# Worked example: the maximum atomic spin moment and formation energy of crystals that contain manganese

The table below lists the maximum atomic spin moment and formation energy of 10 crystals that contain manganese. All values were calculated with PBE+U in VASP. A word of caution is in order. Calculations like these do not reveal whether all of these crystals can be made, and some are known only on paper.

```
crystal             max. spin moment of an atom (μB)  formation energy (eV/atom)
BaMnGe3O9 (P-6c2)                               3.06                       −2.27
Mn2Ni3O8 (C2/m)                                 3.30                       −1.34
Mn4Ni3AuO12 (Im-3)                              3.39                       −1.31
LiMnZnF6 (P321)                                 3.85                       −2.80
V6Mn2NiO18 (P-1)                                4.54                       −2.23
CaMn2B2O6 (I4/mcm)                              4.59                       −2.57
Mn5B3O9F (Cm)                                   4.66                       −2.47
Mn5AgF12 (Cmmm)                                 4.68                       −2.73
Cs2Mn3SiF12 (R-3m)                              4.68                       −3.19
Gd2Mn2O7 (Fd-3m)                                6.84                       −2.83
```

Of the crystals in the table, Gd2Mn2O7 has the largest maximum atomic spin moment, 6.84 μB, and BaMnGe3O9 has the smallest, 3.06 μB. When we compare maximum atomic spin moment and formation energy, we find that they tend to move in opposite directions: a larger maximum atomic spin moment mostly goes with a lower formation energy. Not every crystal fits this picture. For Mn5B3O9F the maximum atomic spin moment is 4.66 μB, which is larger than the 3.85 μB of LiMnZnF6, but for LiMnZnF6 the formation energy is −2.80 eV/atom, and that of Mn5B3O9F, −2.47 eV/atom, is higher.